## Crystals of space group Cmmm that contain oxygen: band gap and effective electron mass

This table covers 6 crystals of space group Cmmm that contain oxygen. Their band gap and effective electron mass were calculated with rSCAN using VASP 6.6.1. Structural relaxation preceded these calculations and was done with PBEsol.

| crystal | band gap (eV) | electron mass (mₑ) |
|---|---|---|
| HfSnO4 | 3.01 | 0.359 |
| HfGeO4 | 2.23 | 0.366 |
| SnTeO4 | 0.80 | 0.431 |
| GeTeO4 | 0.72 | 0.825 |
| YNbO4 | 2.69 | 0.856 |
| SiTeO4 | 0.37 | 0.950 |

Between HfSnO4, at 0.359 mₑ, and SiTeO4, at 0.950 mₑ, lie all other effective electron masses of the table. In most cases, a crystal whose band gap is larger has a smaller effective electron mass.

Compared with SnTeO4, YNbO4 has a larger band gap, 2.69 eV against 0.80 eV. Even so, its effective electron mass of 0.856 mₑ is larger than that of SnTeO4, 0.431 mₑ. Down one group of the periodic table, with only one element changed, the effective electron mass falls at each step: SiTeO4 0.950 mₑ, GeTeO4 0.825 mₑ, SnTeO4 0.431 mₑ.